Point defects in crystals that contain bromine: substitution energy, gap between filled and empty levels and distance to the site's neighbours

Using the unnamed code with PBE, we calculated the substitution energy, gap between filled and empty levels and distance to the site's neighbours of 8 point defects in crystals that contain bromine. The table summarises these values.

| crystal | crystal structure | defect | substitution energy (eV) | gap between filled and empty levels (eV) | mean distance to neighbours (Å) |
|---|---|---|---|---|---|
| Ti2Br3Cl3 | – | Ru-doped, sheet, cell of 32 atoms | 3.5 | 0.000 | 2.4686 |
| Ag4Br3Cl | Pm-3m | Zn-doped, cell of 32 atoms | 0.3 | 0.000 | 2.7525 |
| Ag3Br2Cl | P-3m1 | Mg-doped, cell of 24 atoms | −1.7 | 0.000 | 2.6716 |
| CdBr2 | – | In-doped, sheet, cell of 36 atoms | 0.9 | 0.231 | 2.9451 |
| AuBr | Fddd | S-doped, +2% biaxial strain in the (110) plane, cell of 32 atoms | 0.9 | 0.326 | 2.2402 |
| KBa2AsBr2 | P-6m2 | Sr-doped, cell of 24 atoms | 0.2 | 1.061 | 3.3796 |
| SrHBr | P4/nmm | Cl-doped, cell of 48 atoms | −0.4 | 3.853 | 3.2273 |
| Cs2BrCl | R-3m | I-doped, cell of 28 atoms | 0.5 | 4.182 | 3.7977 |

There is a general tendency for the gap between filled and empty levels to be larger in crystals whose distance to the site's neighbours is larger. Not every pair follows this. Although Zn-doped Ag4Br3Cl has a larger distance to the site's neighbours than S-doped AuBr (2.7525 Å against 2.2402 Å), its gap between filled and empty levels is smaller (0.000 eV against 0.326 eV). All defects considered here are neutral. Their energies are given for atoms exchanged with the pure elements.